# Volume per atom and density of crystals that contain arsenic

We ran MS-PBEl calculations in VASP for 12 crystals that contain arsenic. The table shows the resulting volume per atom and density. The mean atomic mass does not come from the calculations. You can get it from the formula alone.

```
crystal           mean atomic mass (u)  volume per atom (Å³)  density (g/cm³)
CdGeAs2 (I-42d)                     84                  25.7            5.413
In4Sb3As (Amm2)                    112                  33.9            5.505
BAs (wurtzite)                      43                  13.9            5.136
MgGeAs2 (I-42d)                     62                  25.3            4.056
BAs (NiAs type)                     43                  12.3            5.778
CaInAsO (P6_3mc)                    61                  22.0            4.634
GaB2As3 (Imm2)                      53                  16.5            5.301
Ru3As (Pm-3n)                       95                  14.1           11.099
Ga4Sb3As (Amm2)                     90                  27.8            5.376
Fe3As (Pm-3n)                       61                  12.1            8.302
Al7InAs8 (P-3m1)                    56                  18.9            4.948
Cd2GeSnAs4 (I-4)                    89                  27.3            5.450
```

- Crystals with a higher mean atomic mass tend to have a larger volume per atom as well.
- The trend is not strict. For Ru3As the mean atomic mass is 95 u, for MgGeAs2 it is 62 u. So Ru3As has the higher mean atomic mass. But the volume per atom of Ru3As (14.1 Å³) is smaller than that of MgGeAs2 (25.3 Å³).
- The volume per atom spans from 12.1 Å³ for Fe3As to 33.9 Å³ for In4Sb3As.